The table lists the defect formation energy, maximum shift of a host atom, density of states near the Fermi level and outward shift of the neighbours of 11 point defects in crystals that contain carbon, which we calculate with PBE in VASP 6.6.1.

| crystal | crystal structure | defect | defect formation energy (eV) | max. shift of a host atom (Å) | DOS within 0.4 eV of the Fermi level (states/eV per atom) | mean outward shift of neighbours (Å) |
|---|---|---|---|---|---|---|
| Nb2GaC | P6_3/mmc | C vacancy, cell of 31 atoms | 2.59 | 0.031 | 0.485 | -0.009 |
| Ta6CN2 | P312 | N vacancy (site 1 of 2), cell of 26 atoms | 3.54 | 0.029 | 0.456 | 0.009 |
| TaC | P6_3mc | C vacancy (site 1 of 2), cell of 31 atoms | 1.21 | 0.231 | 0.421 | -0.158 |
| Ti3Ta3C4N2 | P4mm | N vacancy (next to 2 Ta and 4 Ti), cell of 47 atoms | 1.95 | 0.104 | 0.362 | 0.083 |
| ZrHf3CN3 | R3m | Zr-on-Hf antisite (site 3 of 3), cell of 32 atoms | 0.10 | 0.027 | 0.283 | 0.022 |
| Zr2HfCN2 | Immm | N vacancy, cell of 29 atoms | 3.20 | 0.082 | 0.273 | 0.070 |
| ZrHfCN | P4/mmm | N vacancy, cell of 31 atoms | 3.55 | 0.092 | 0.246 | 0.084 |
| Hf3TiC3N | R3m | C vacancy (site 2 of 3), cell of 31 atoms | 1.46 | 0.111 | 0.228 | 0.084 |
| Zr2Hf3C2N3 | Cm | Hf vacancy (site 3 of 3), cell of 29 atoms | 4.40 | 0.147 | 0.203 | 0.128 |
| ZrHf7C8 | P4/mmm | C vacancy (site 3 of 4), cell of 31 atoms | 1.45 | 0.082 | 0.191 | 0.073 |
| Si3C | P3m1 | Si-on-C antisite (site 1 of 3), cell of 36 atoms | -0.79 | 0.380 | 0.175 | 0.305 |

Crystals with a higher density of states near the Fermi level tend to have a smaller outward shift of the neighbours, although the trend is not strict. Compared with the C vacancy in ZrHf7C8, the N vacancy in ZrHfCN has a higher density of states near the Fermi level (0.246 states/eV per atom against 0.191 states/eV per atom) but a larger outward shift of the neighbours (0.084 Å against 0.073 Å), contrary to the trend.